**Computed values of substitution energy, change in volume per atom and distance to the site's neighbours for point defects in crystals that contain ruthenium**

The table below lists the substitution energy, change in volume per atom and distance to the site's neighbours of 11 point defects in crystals that contain ruthenium, all of which I calculated with PBE in Quantum ESPRESSO 7.5.

\begin{tabular}{lrrrrr}
\hline
crystal & crystal structure & defect & substitution energy (eV) & change in volume (\%) & mean distance to neighbours (Å) \\
\hline
NiRuSi4 & P4/mmm & Pd-doped, cell of 24 atoms & 0.09 & 1.00 & 2.50 \\
AlCuRu & half-Heusler & Sn-doped, cell of 24 atoms & 0.60 & 1.71 & 2.53 \\
CoNi2RuSi8 & P4/mmm & Al-doped, cell of 24 atoms & 1.91 & 3.43 & 2.57 \\
AlNiCuRu & F-43m & Pd-doped, cell of 32 atoms & 0.13 & 1.32 & 2.64 \\
Ru4Si3Ge & R3 & Co-doped, cell of 32 atoms & 0.44 & -0.85 & 2.69 \\
Al2NiRu & P4/mmm & Ir-doped, cell of 32 atoms & -0.67 & 0.00 & 2.74 \\
LaRu2 & cubic Laves & Pt-doped, cell of 24 atoms & -1.77 & 0.39 & 2.78 \\
IrRu & R-3m & In-doped, cell of 32 atoms & 1.06 & 1.21 & 2.79 \\
RuMo & WC type & Au-doped, cell of 36 atoms & 0.27 & 0.57 & 2.80 \\
RuSi & P2\_13 & Sb-doped, cell of 32 atoms & 2.30 & 2.41 & 2.82 \\
Ti2NbAlRu4 & R-3m & Pb-doped, cell of 32 atoms & 2.81 & 1.80 & 2.91 \\
\hline
\end{tabular}

As far as I can see, the substitution energy tends to be higher where the change in volume per atom is larger, with some exceptions. I noticed at least one case that does not fit. With 1.00 %, the change in volume per atom of Pd-doped NiRuSi4 is larger than the −0.85 % of Co-doped Ru4Si3Ge, but the substitution energy of Pd-doped NiRuSi4 is lower, at 0.09 eV against 0.44 eV.

The comparison of Al-doped CoNi2RuSi8 with Pb-doped Ti2NbAlRu4 breaks the tendency too: Al-doped CoNi2RuSi8 has a larger change in volume per atom, 3.43 % rather than 1.80 %, but a substitution energy that is lower, 1.91 eV rather than 2.81 eV. The change in volume per atom ranges from −0.85 % for Co-doped Ru4Si3Ge to 3.43 % for Al-doped CoNi2RuSi8. For the defects, which are neutral, the energies are calculated with the pure elements as the source and sink of atoms.